## Substitution energy and density of states near the Fermi level of tin-doped crystals

Below are 8 tin-doped crystals with their substitution energy and density of states near the Fermi level. We computed them with LDA, using CP2K 2026.2.

```
crystal     crystal structure                      defect  substitution energy (eV)  DOS within 0.4 eV of the Fermi level (states/eV per atom)
PbO2                     Pnma  Sn-doped, cell of 24 atoms                      −1.9                                                      0.424
SiGe2Pb                   R3m  Sn-doped, cell of 28 atoms                      −0.4                                                      0.099
YAl2              cubic Laves  Sn-doped, cell of 24 atoms                       0.0                                                      0.469
Ge                    diamond  Sn-doped, cell of 32 atoms                       0.3                                                      0.029
GaIn2SbAs2               P3m1  Sn-doped, cell of 24 atoms                       0.5                                                      0.144
Zr2CuSb3                P-4m2  Sn-doped, cell of 24 atoms                       0.7                                                      0.561
Y2AsBr3                P4/mmm  Sn-doped, cell of 24 atoms                       1.1                                                      0.195
Al2Ni               CdI2 type  Sn-doped, cell of 27 atoms                       1.1                                                      0.421
```

In this set, the substitution energy does not follow the density of states near the Fermi level in any clear way.

Each defect is neutral. The energies assume atoms are exchanged with the pure elements.